Defect formation energy, outward shift of the neighbours and maximum shift of a host atom for a set of point defects in crystals that contain phosphorus

Calculations with SevenNet at the SevenNet-0 level furnish the defect formation energy, outward shift of the neighbours and maximum shift of a host atom of the 15 point defects in crystals that contain phosphorus collected in the following table.

| crystal | crystal structure | defect | defect formation energy (eV) | mean outward shift of neighbours (Å) | max. shift of a host atom (Å) |
|---|---|---|---|---|---|
| Al5InAs3P3 | Cm | P vacancy (site 1 of 3), cell of 23 atoms | 2.75 | -0.3 | 1.437 |
| Al6Sb2As3P | Pmm2 | Sb vacancy (site 1 of 2), cell of 23 atoms | 2.28 | -0.6 | 0.701 |
| Al2SbP | P-4m2 | Sb vacancy, cell of 31 atoms | 2.02 | -0.5 | 0.606 |
| Al5SbAs3P | R3m | As vacancy (site 1 of 3), cell of 69 atoms | 3.27 | -0.5 | 0.584 |
| MnGeP2Se6 | – | Se vacancy, sheet, cell of 29 atoms | 0.35 | -0.3 | 0.565 |
| GaInP2 | Pmn2_1 | P vacancy (next to 1 Ga and 3 In), −2.25% biaxial strain in the (001) plane, cell of 31 atoms | 1.41 | -0.4 | 0.476 |
| AlGa2In2P5 | R3m | P vacancy (site 4 of 5), cell of 29 atoms | 1.37 | -0.3 | 0.390 |
| Al3AsP2 | P3m1 | As vacancy, cell of 23 atoms | 3.50 | -0.3 | 0.361 |
| MgSnP2 | I-42d | Mg vacancy, cell of 31 atoms | 3.05 | -0.3 | 0.353 |
| Ga2InP3 | P3m1 | P vacancy (next to 4 Ga), cell of 23 atoms | 2.44 | -0.1 | 0.340 |
| AlGa3P4 | Pmm2 | Al vacancy, cell of 31 atoms | 3.36 | -0.3 | 0.293 |
| Ga2In4As3P3 | Cm | Ga-on-In antisite (site 3 of 4), cell of 36 atoms | -0.33 | -0.1 | 0.142 |
| Sr3P2O8 | R-3m | Sr vacancy (6-fold site), cell of 51 atoms | 9.31 | 0.1 | 0.127 |
| Al4Sb2AsP | R3m | Al-on-Sb antisite (site 2 of 2), cell of 32 atoms | 1.38 | -0.1 | 0.102 |
| AlGa2Sb2P | P3m1 | Al-on-Sb antisite (next to 1 Al and 3 Ga), cell of 24 atoms | 0.89 | -0.1 | 0.091 |

- Of the crystals in the table, the P vacancy in Al5InAs3P3 has the largest maximum shift of a host atom, at 1.437 Å, and the Al-on-Sb antisite in AlGa2Sb2P the smallest, at 0.091 Å.
- The maximum shift of a host atom and the outward shift of the neighbours broadly move in opposite directions: where the one is larger, the other is usually smaller.
- Compare the P vacancy in Al5InAs3P3 with the P vacancy in GaInP2. With 1.437 Å against 0.476 Å, the P vacancy in Al5InAs3P3 has a larger maximum shift of a host atom, yet its outward shift of the neighbours of -0.3 Å is larger than the -0.4 Å of the P vacancy in GaInP2.

All defects considered are neutral. Their energies are taken with respect to exchange of atoms with the pure elements.